Each row holds one of 12 crystals of space group I4/mmm, together with its net spin moment per atom and density of states near the Fermi level. The values come from r2SCAN calculations run in VASP. The geometries come from an earlier relaxation with PBEsol.

```
crystal   net moment per atom (μB)  DOS within 0.2 eV of the Fermi level (states/eV per atom)
MnGaNi2                       1.10                                                       0.38
ThCr2Ge2                      0.00                                                       0.38
Mn3Ga                         0.47                                                       0.54
ZrFe2Ge2                      0.96                                                       0.57
NdMn2Si2                      1.48                                                       0.63
BaMnSn2                       0.00                                                       0.71
CoPt2                         0.93                                                       0.71
DyMn2Si2                      1.81                                                       0.84
SrCdFeBi                      0.00                                                       0.87
CoNi2Cu2                      0.61                                                       0.89
CeGa2Ni2                      0.21                                                       1.00
CeAl4                         0.19                                                       1.36
```

Sorting the entries by density of states near the Fermi level does not put them in any recognisable order of net spin moment per atom.